The table lists minimum optical phonon frequency and volume per atom for 12 crystals of three elements. All values are calculated with rigid-ion Morse in LAMMPS.

\begin{tabular}{lrrr}
\hline
crystal & structure & min. optical phonon at Γ (cm⁻¹) & volume per atom (Å³) \\
\hline
Zr4GeO10 & Immm & -148 & 10.648 \\
Ba2SnO4 & Pnma & -108 & 19.452 \\
CaZnO2 & C2/m & -80 & 11.554 \\
Zr3GeO8 & Cm & -31 & 13.272 \\
CaZn2O3 & P3m1 & 44 & 13.751 \\
BaTiO3 & P6\_3/mmc & 69 & 13.311 \\
Sr2ZrO4 & I4/mmm & 73 & 15.838 \\
BaGe2O5 & P-1 & 96 & 12.467 \\
ZrGeO4 & P2/c & 96 & 12.204 \\
TiSn3O8 & Immm & 130 & 11.591 \\
SrCa3O4 & C2/m & 135 & 14.394 \\
MgSnO3 & R-3 & 166 & 11.453 \\
\hline
\end{tabular}

Volume per atom and minimum optical phonon frequency show no clear relation in this table. MgSnO3 tops the table in minimum optical phonon frequency with 166 cm⁻¹, and Zr4GeO10 comes last with -148 cm⁻¹. The phonon frequencies include negative values. These mark imaginary modes, so the structure is not stable in this form.